Calculated values of density, formation energy and mean nearest-neighbour distance are given for 15 crystals of two elements. The calculations used MACE-MPA-0 in MACE 0.3.16. The mean atomic mass is not a calculated result but follows from the formula.

| crystal | mean atomic mass (u) | density (g/cm³) | formation energy (eV/atom) | mean nearest-neighbour distance (Å) |
|---|---|---|---|---|
| NbMo7 (Im-3m) | 96 | 9.909 | -0.0471 | 2.750 |
| Cu5Pt (Cmmm) | 85 | 11.180 | -0.0891 | 2.584 |
| CoPd (WC type) | 83 | 10.210 | 0.1035 | 2.638 |
| Al2O3 (Pna2_1) | 20 | 3.655 | -3.1536 | 1.814 |
| Co3Rh (P-6m2) | 70 | 9.657 | 0.0523 | 2.491 |
| LaZn5 (P6/mmm) | 78 | 7.036 | -0.3125 | 2.729 |
| V3Cr (Fm-3m) | 51 | 6.635 | -0.0366 | 2.553 |
| Sc4O (Pm-3m) | 39 | 3.416 | -1.1702 | 2.472 |
| V3N (P-6m2) | 42 | 5.973 | -0.4551 | 2.225 |
| TaW3 (Fm-3m) | 183 | 18.402 | -0.0844 | 2.779 |
| Ba2Si3 (Imm2) | 72 | 3.936 | -0.3044 | 2.754 |
| Sr3As4 (Fdd2) | 80 | 4.635 | -0.9325 | 2.793 |
| VN (NiAs type) | 32 | 6.053 | -0.9745 | 2.082 |
| CoCu (P-3m1) | 61 | 8.911 | 0.0624 | 2.475 |
| Fe4C (Pm-3m) | 47 | 7.323 | 0.0663 | 2.039 |

Values of formation energy range from -3.1536 eV/atom for Al2O3 to 0.1035 eV/atom for CoPd. Where the formation energy is higher, the density is mostly higher too. For Fe4C and Cu5Pt the order is different: Fe4C has the higher formation energy (0.0663 eV/atom versus -0.0891 eV/atom), while its density (7.323 g/cm³) is lower than that of Cu5Pt (11.180 g/cm³).